**Computed maximum shift of a host atom, outward shift of the neighbours and maximum gap near the Fermi level, point defects in crystals that contain lanthanum**

This table holds maximum shift of a host atom, outward shift of the neighbours and maximum gap near the Fermi level of 18 point defects in crystals that contain lanthanum, all worked out by calculation in VASP with PBE.

| crystal | crystal structure | defect | max. shift of a host atom (Å) | mean outward shift of neighbours (Å) | max. gap near the Fermi level (eV) |
|---|---|---|---|---|---|
| La2LuY3O9 | Cm | Lu-on-Y antisite (site 3 of 3), cell of 30 atoms | 0.054 | -0.025 | 3.6 |
| CaLaAlO4 | I4mm | O vacancy (next to 2 Al), cell of 34 atoms | 0.065 | -0.038 | 2.3 |
| La5YO9 | P3m1 | O vacancy (site 2 of 9), cell of 44 atoms | 0.093 | 0.055 | 3.0 |
| NaLaBiI | P4/mmm | Bi vacancy, cell of 31 atoms | 0.100 | 0.006 | 0.4 |
| RbLaO2 | R-3m | Rb vacancy, cell of 27 atoms | 0.105 | 0.103 | 3.7 |
| LaTaO4 | P2_1/c | O vacancy (site 4 of 4), cell of 23 atoms | 0.163 | 0.023 | 2.9 |
| LaNbSi2O8 | I-4m2 | O vacancy (site 2 of 2), cell of 35 atoms | 0.210 | -0.096 | 1.1 |
| KLaTe2 | R-3m | La-on-K antisite, cell of 28 atoms | 0.215 | -0.207 | 1.5 |
| LaScTa2O8 | Cm | O vacancy (site 6 of 8), cell of 23 atoms | 0.241 | -0.007 | 2.4 |
| LaYAlGaO6 | R3 | Y vacancy, cell of 39 atoms | 0.289 | 0.258 | 4.4 |
| Ba2LaNbO6 | C2/m | La-on-Ba antisite, cell of 30 atoms | 0.310 | -0.299 | 3.3 |
| LaYTa2O8 | P2 | Y-on-Ta antisite (site 1 of 2), cell of 24 atoms | 0.320 | 0.199 | 4.0 |
| La3AgGeS7 | P6_3 | S vacancy (site 3 of 3), cell of 23 atoms | 0.401 | -0.396 | 1.8 |
| La2SnPbO6 | R-3 | O vacancy, cell of 29 atoms | 0.403 | -0.285 | 1.7 |
| LaAgO2 | R-3m | O vacancy, cell of 27 atoms | 0.411 | -0.411 | 1.6 |
| LaCr2BO6 | R32 | Cr-on-La antisite, cell of 40 atoms | 0.636 | -0.592 | 0.8 |
| BaLaGaO4 | I4mm | O vacancy (next to 1 Ga), cell of 34 atoms | 0.823 | -0.823 | 2.1 |
| La2O3 | P-3m1 | La vacancy, +2% biaxial strain in the (0001) plane, cell of 29 atoms | 0.938 | 0.358 | 3.9 |

- Of the crystals listed, the La vacancy in La2O3 has the largest outward shift of the neighbours (0.358 Å). The smallest belongs to the O vacancy in BaLaGaO4 (-0.823 Å).
- The maximum gap near the Fermi level and the outward shift of the neighbours broadly rise together in this table.
- The La-on-Ba antisite in Ba2LaNbO6 and the Bi vacancy in NaLaBiI are an exception. The maximum gap near the Fermi level of the La-on-Ba antisite in Ba2LaNbO6, 3.3 eV, exceeds that of the Bi vacancy in NaLaBiI, 0.4 eV, yet the outward shift of the neighbours of the La-on-Ba antisite in Ba2LaNbO6 is smaller: -0.299 Å against 0.006 Å.
- The 4 crystals that contain yttrium have a mean outward shift of the neighbours of 0.122 Å. The others average -0.190 Å.